For 10 crystals of 5 elements, Poisson's ratio and shear modulus were calculated with PET-OMAD-S in UPET 0.3.1 and are tabulated below.

| crystal | Poisson's ratio | shear modulus (GPa) |
|---|---|---|
| Y2Sc4AlGaN8 (Cmmm) | 0.229 | 125.5 |
| Zr2HfTiSi3Ge (Pm) | 0.239 | 85.7 |
| Al2B4Sb2AsP3 (Cm) | 0.253 | 60.0 |
| Cs4GeSnICl11 (Cm) | 0.256 | 6.2 |
| Al2GaBP2N2 (Pm) | 0.273 | 73.8 |
| AlGa2InSbAs3 (Pmm2) | 0.282 | 28.9 |
| AlGaIn4As2P4 (Cm) | 0.291 | 31.3 |
| Al5In3Sb2As2P4 (Cm) | 0.292 | 30.4 |
| Zn2SnPbSb2As2 (P1) | 0.323 | 19.1 |
| Zn4Cd6TeSe3S6 (P1) | 0.344 | 20.7 |

The highest shear modulus belongs to Y2Sc4AlGaN8 (125.5 GPa), the lowest to Cs4GeSnICl11 (6.2 GPa). Where the Poisson's ratio is higher, the shear modulus is usually lower. Compared with Cs4GeSnICl11, Al5In3Sb2As2P4 has a higher Poisson's ratio (0.292, 0.256) and still a higher shear modulus (30.4 GPa, 6.2 GPa). The Poisson's ratio of Al2B4Sb2AsP3 (0.253) is close to that of Cs4GeSnICl11 (0.256), while the shear moduli differ clearly (60.0 GPa and 6.2 GPa).